Calculated density of states near the Fermi level and work function are given for 8 films that contain aluminium. The calculations used optB88-vdW and were run in SIESTA. The calculations were performed on structures previously relaxed with PBEsol.

| crystal | crystal structure | film | DOS within 0.2 eV of the Fermi level (states/eV per atom) | work function (eV) |
|---|---|---|---|---|
| AlNi3(111) | Cu3Au type | 4.1 Å | 1.2 | 4.8 |
| Al3Ni(010) | Pnma | 3.7 Å | 0.9 | 4.0 |
| Ti2AlC(11-20) | P6_3/mmc | 4.6 Å | 0.8 | 3.5 |
| TiAlRu2(110) | Heusler | 6.4 Å | 0.7 | 4.5 |
| Al6Co(100) | I4/mmm | 7.0 Å | 0.6 | 3.8 |
| Al2NiRh(110) | P4/mmm | 6.2 Å | 0.5 | 4.7 |
| AlPd(110) | CsCl type | 8.6 Å | 0.4 | 4.7 |
| Al2Ni(100) | – | 8 Å, Al at the surface | 0.3 | 4.5 |

In this table the work function is largest for AlNi3(111) and smallest for Ti2AlC(11-20), with values of 4.8 eV and 3.5 eV. No clear relation between the density of states near the Fermi level and the work function is apparent in this table.